### Fermi velocities across a set of crystals that contain cobalt

SIESTA 5.4.2 was used with PBEsol to calculate Fermi velocities. The calculations cover 12 crystals that contain cobalt. The table below gives the results. The crystal structures were relaxed beforehand with PBE. The column for mean atomic mass does not come from the calculations. It is derived from the formula of each crystal.

| crystal | mean Fermi velocity (×10⁵ m/s) | mean atomic mass (u) |
|---|---|---|
| CoPdSi2 (P4mm) | 3.570 | 55.38 |
| CoNiCu (Imm2) | 2.305 | 60.39 |
| CoPtSi2 (Pmm2) | 3.429 | 77.55 |
| AlCoNi (I4mm) | 1.757 | 48.20 |
| Fe2CoNi (P4mm) | 2.641 | 57.33 |
| CoNiMo2 (Pmmm) | 3.297 | 77.38 |
| CoNiRu2 (Pmmm) | 3.350 | 79.94 |
| CoRh (C2/m) | 2.576 | 80.92 |
| CoNiO2 (R-3m) | 1.308 | 37.41 |
| Fe2CoNi (P2/m) | 2.669 | 57.33 |
| Co2RhRu (Cm) | 2.717 | 80.46 |
| CoNi2Pt (C2/m) | 2.527 | 92.85 |

For CoPdSi2, the Fermi velocity is 3.570 ×10⁵ m/s. No other crystal in the table reaches this value. At the other end, CoNiO2 has the lowest Fermi velocity, 1.308 ×10⁵ m/s. Knowing the Fermi velocity of a crystal in this table says little about its mean atomic mass.